Crystals that contain oxygen: volume per atom and maximum atomic spin moment

Calculations with PBE+U in VASP give the volume per atom and maximum atomic spin moment of the 7 crystals that contain oxygen shown in the table.

```
crystal     structure  volume per atom (Å³)  max. spin moment of an atom (μB)
Rb2V3O8          P4bm                  18.3                               1.0
NiSn3O2F10       C2/m                  13.6                               1.9
BaSr2Cr3O9         P1                  13.0                               2.1
La4Mn3O12         R-3                  12.0                               3.1
Ca2NiReO6        I4/m                  11.8                               1.8
GdCrO3           Pnma                  11.7                               6.8
Mn2CrSbO6      P2_1/c                  11.1                               4.6
```

Reading down the volume per atom column, the largest value is that of Rb2V3O8, 18.3 Å³, and the smallest value is that of Mn2CrSbO6, 11.1 Å³. In general, the larger the volume per atom, the smaller the maximum atomic spin moment, although the trend is not strict. Compare BaSr2Cr3O9 and Ca2NiReO6: the volume per atom is 13.0 Å³ for BaSr2Cr3O9 and 11.8 Å³ for Ca2NiReO6, so BaSr2Cr3O9 has the larger volume per atom. Its maximum atomic spin moment, however, is larger: 2.1 μB against 1.8 μB. Ca2NiReO6 and GdCrO3 have nearly the same volume per atom, 11.8 Å³ and 11.7 Å³, but clearly different maximum atomic spin moments: 1.8 μB and 6.8 μB. Calculations of this kind do not show whether all of these crystals can be made. Some of them exist only on paper.